Density and minimum optical phonon frequency of crystals that contain iridium

Calculated with HSE06 in the unnamed plane-wave code: density and minimum optical phonon frequency of 15 crystals that contain iridium.

```
crystal             density (g/cm³)  min. optical phonon at Γ (cm⁻¹)
IrSe2 (rutile)                9.539                           -94.64
IrS2 (rutile)                 8.207                           -87.03
SrIrAs (P6_3/mmc)             8.459                            49.79
Al4GaIr5 (P4/mmm)            14.116                            59.84
AlNiCuIr (Pmmm)              11.471                            88.28
Al7Ir (Cmmm)                  5.226                            89.37
Ta3Ir (Pm-3n)                18.044                            96.90
Al2Ir (P-62m)                 9.481                            98.56
NbAl5Ir2 (I4/mmm)             8.563                           116.85
Al4CoNi2Ir (Pmmm)             8.184                           130.52
TiIr3 (Cu3Au type)           18.392                           133.32
Al3Ir2 (P-3m1)               10.037                           134.06
PdIrO2 (R-3m)                11.050                           143.32
GaIrO4 (I4_1md)               8.857                           146.64
IrO2 (rutile)                11.881                           190.84
```

No clear link between density and minimum optical phonon frequency appears here. TiIr3 has the highest density in the table, 18.392 g/cm³. Al7Ir has the lowest, 5.226 g/cm³.

The table lists imaginary phonon frequencies as negative numbers. Any such value shows that the structure is not stable in this form.